# Notes on crystals that contain mercury: band gaps

Calculations with rSCAN in VASP give the band gaps of 7 crystals that contain mercury. The table collects the results. Before these calculations, all structures were relaxed with LDA. The mean atomic mass in the table was not computed. It is fixed by the chemical formula.

| crystal | band gap (eV) | mean atomic mass (u) |
|---|---|---|
| Zr3Ti3Hg2 (R32) | 0.00 | 102 |
| Hg5Te3Se2 (R-3m) | 0.00 | 154 |
| CdHgTeSe (Pmm2) | 0.17 | 130 |
| MgZn3HgS5 (R3m) | 1.55 | 58 |
| MnHgTeSe (R-3m) | 0.00 | 116 |
| Cd2HgCl6 (Immm) | 2.31 | 71 |
| Cd2HgF6 (Immm) | 2.66 | 60 |

The mean atomic mass and the band gap tend to move in opposite directions. Where the mean atomic mass is higher, the band gap is mostly smaller. Not every pair follows this. CdHgTeSe has a mean atomic mass of 130 u, and Zr3Ti3Hg2 one of 102 u. The band gap of CdHgTeSe is larger, however, at 0.17 eV compared with 0.00 eV. Consider the 3 crystals that contain selenium. Their mean band gap is 0.06 eV. The remaining crystals average 1.63 eV.

A caution is in order. Calculations like these do not establish that each crystal can be made, and some exist only on paper.